### Crystals that contain selenium: density, volume per atom and density of states near the Fermi level

Here are 18 crystals that contain selenium with their density, volume per atom and density of states near the Fermi level, all calculated with PBE+D3(BJ) in VASP 6.6.1.

```
crystal    structure  density (g/cm³)  volume per atom (Å³)  DOS within 0.2 eV of the Fermi level (states/eV per atom)
WSe3          P4/nmm              5.3                 32.89                                                      0.337
In2SeS2        P-3m1              4.6                 27.05                                                      0.356
GaCuTeSe        P3m1              5.9                 24.10                                                      0.535
TaSn2Se6       P-3m1              6.8                 24.10                                                      0.267
MnAlGaSe4        R3m              4.8                 23.19                                                      0.241
TiWTeSe3        P3m1              7.7                 21.40                                                      0.333
TiMoTeSe3       P3m1              6.6                 21.32                                                      0.313
NbInSe2S2       P3m1              5.6                 21.15                                                      0.887
WSnSe2S2        P3m1              6.9                 20.90                                                      0.244
NaLiNbSe2       P3m1              4.5                 20.76                                                      0.403
GaSe       NiAs type              6.0                 20.59                                                      0.287
Mn4Te3Se        P4mm              7.0                 20.30                                                      0.739
WSnSeS3         P3m1              6.6                 20.13                                                      0.279
VPt2Se6        P-3m1              8.4                 20.03                                                      0.408
VPtSe4         P-3m1              7.8                 20.03                                                      0.436
TaNbSeS3        P3m1              6.4                 19.45                                                      0.820
Pt2Se3S           Cm              9.5                 19.19                                                      0.191
GaAgSeS           Pm              6.3                 19.06                                                      0.359
```

The density of states near the Fermi level tells you little about the volume per atom here. The two show no clear link in this table. Pt2Se3S has the lowest density of states near the Fermi level, 0.191 states/eV per atom, and NbInSe2S2 the highest, 0.887 states/eV per atom. The mean density of states near the Fermi level is 0.703 states/eV per atom among the crystals that contain niobium (there are 3) and 0.355 states/eV per atom among the others. WSe3 has a volume per atom of 32.89 Å³ and TiWTeSe3 one of 21.40 Å³, although their density of states near the Fermi level is almost the same (0.337 states/eV per atom and 0.333 states/eV per atom).